# A table of outward shift of the neighbours, maximum shift of a host atom and density of states near the Fermi level for point defects in crystals that contain antimony

Each row is one of 13 point defects in crystals that contain antimony, with its outward shift of the neighbours, maximum shift of a host atom and density of states near the Fermi level as calculated with r2SCAN in the unnamed code.

```
crystal     crystal structure                                                defect  mean outward shift of neighbours (Å)  max. shift of a host atom (Å)  DOS within 0.4 eV of the Fermi level (states/eV per atom)
Ga2SbAs                   R3m                   As-on-Sb antisite, cell of 28 atoms                                  -0.1                          0.137                                                       0.02
In4AgSbSe8                R3m  Se vacancy (next to 3 In and 1 Sb), cell of 27 atoms                                  -0.1                          0.686                                                       0.05
ZnSnSbAs                  R3m                          As vacancy, cell of 27 atoms                                   0.4                          0.677                                                       0.14
GaIn2Sb3                 P3m1    In-on-Sb antisite (next to 4 In), cell of 24 atoms                                   0.0                          0.060                                                       0.19
AlIn5Sb4N2                 Pm            Sb vacancy (site 1 of 4), cell of 23 atoms                                  -0.2                          0.698                                                       0.23
PtSb2                    Pa-3                          Sb vacancy, cell of 23 atoms                                   0.0                          0.289                                                       0.25
La2SbTe3               P4/nmm     Sb-on-Te antisite (site 2 of 3), cell of 24 atoms                                   0.0                          0.038                                                       0.31
SnSb2Te2S2               R-3m                   Sn-on-Te antisite, cell of 28 atoms                                  -0.2                          0.513                                                       0.35
Cu3SbTe4                I-42m                   Cu-on-Sb antisite, cell of 40 atoms                                  -0.3                          0.262                                                       0.45
Cu3SbSe4                I-42m                   Cu-on-Sb antisite, cell of 32 atoms                                  -0.2                          0.212                                                       0.48
InBiSbAs                  R3m                   Bi-on-As antisite, cell of 28 atoms                                   0.2                          0.229                                                       0.52
Sb3Te2                   R-3m            Sb vacancy (6-fold site), cell of 64 atoms                                  -0.1                          0.123                                                       0.55
Pa3Sb4                  I-43d                          Sb vacancy, cell of 27 atoms                                   0.0                          0.340                                                       2.48
```

If we look down the maximum shift of a host atom column, the Sb vacancy in AlIn5Sb4N2 has the largest maximum shift of a host atom, 0.698 Å, while the Sb-on-Te antisite in La2SbTe3 has the smallest maximum shift of a host atom, 0.038 Å. Knowing the maximum shift of a host atom of one of these crystals wouldn't let us guess its density of states near the Fermi level with any confidence.